Crystals that contain rubidium: minimum direct gap, birefringence and density

We ran PBE calculations in VASP 6.6.1 for 6 crystals that contain rubidium. The table shows the resulting minimum direct gap, birefringence and density. The column with mean atomic mass is not a result of the calculations. It follows directly from the formula.

```
crystal	structure	mean atomic mass (u)	minimum direct gap (eV)	birefringence, extraordinary less ordinary index	density (g/cm³)
RbBrO3	R3m	42.7	4.03	-0.142	3.6
RbIO3	R3m	52.1	2.84	-0.135	4.4
RbClO3	R3m	33.8	5.35	-0.119	2.9
RbTaO3	R3m	62.9	3.17	-0.066	7.6
Rb2S	antifluorite	67.7	2.30	0.000	2.8
RbF	P6_3/mmc	52.2	4.84	0.018	3.0
```

Compare the birefringence and mean atomic mass columns. Mostly, where the birefringence is higher, the mean atomic mass is higher too. Compare RbClO3 (birefringence -0.119, mean atomic mass 33.8 u) with RbBrO3 (birefringence -0.142, mean atomic mass 42.7 u). RbClO3 has the higher birefringence, yet the lower mean atomic mass.